## Point defects in crystals that contain cadmium and their distance to the site's neighbours, change in volume per atom and substitution energy

So what's in the table: 14 point defects in crystals that contain cadmium, with distance to the site's neighbours, change in volume per atom and substitution energy for each, worked out using PET-MAD-S 1.6+D3(BJ) in UPET.

| crystal | crystal structure | defect | mean distance to neighbours (Å) | change in volume (%) | substitution energy (eV) |
|---|---|---|---|---|---|
| CdHg3Te4 | Pmm2 | Li-doped, cell of 32 atoms | 2.6938 | -1.40 | -1.15 |
| CsCd4As3 | P4/mmm | Ba-doped, cell of 32 atoms | 4.0678 | -2.73 | -1.08 |
| Cd5HgS6 | Pm | Al-doped, cell of 24 atoms | 2.3019 | -2.15 | -0.77 |
| Cd6SeS5 | Cm | Zn-doped, cell of 36 atoms | 2.3923 | -1.37 | -0.33 |
| ZnCd3Te2Se2 | P3m1 | Al-doped, cell of 32 atoms | 2.6237 | -1.08 | -0.07 |
| CdSnSb2 | I-42d | Al-doped, +0.75% biaxial strain in the (001) plane, cell of 32 atoms | 2.7131 | -0.31 | 0.05 |
| Al2CdSe4 | I-4 | Mg-doped, cell of 35 atoms | 2.5425 | 0.53 | 0.21 |
| Cd2SeS | P3m1 | Ga-doped, cell of 32 atoms | 2.4197 | -1.19 | 0.22 |
| Zn3Cd3TeS5 | P3m1 | Al-doped, cell of 36 atoms | 2.3272 | 0.81 | 0.28 |
| CdSe | zinc blende | Te-doped, cell of 32 atoms | 2.7814 | 1.28 | 0.48 |
| MgCd4Te2Se3 | Cm | Ga-doped, cell of 30 atoms | 2.5140 | -1.06 | 0.66 |
| Cd4Se3S | P-43m | Te-doped, cell of 32 atoms | 2.7855 | 2.01 | 0.67 |
| ZnCdHgTe3 | P1 | Sb-doped, cell of 36 atoms | 2.6431 | -0.16 | 1.22 |
| Cd6Se5S | P3m1 | As-doped, cell of 36 atoms | 2.5505 | 0.01 | 1.98 |

There's a general trend here: the higher the substitution energy, the larger the change in volume per atom, more or less. One exception is Ga-doped MgCd4Te2Se3 against Mg-doped Al2CdSe4: Ga-doped MgCd4Te2Se3 has the higher substitution energy (0.66 eV versus 0.21 eV), but its change in volume per atom is smaller, -1.06 % versus 0.53 %. Ga-doped MgCd4Te2Se3 and Te-doped Cd4Se3S show that matching substitution energy doesn't mean matching change in volume per atom: 0.66 eV and 0.67 eV for substitution energy, but -1.06 % and 2.01 % for change in volume per atom. All defects are taken as neutral. Their energies refer to exchanging atoms with the pure elements.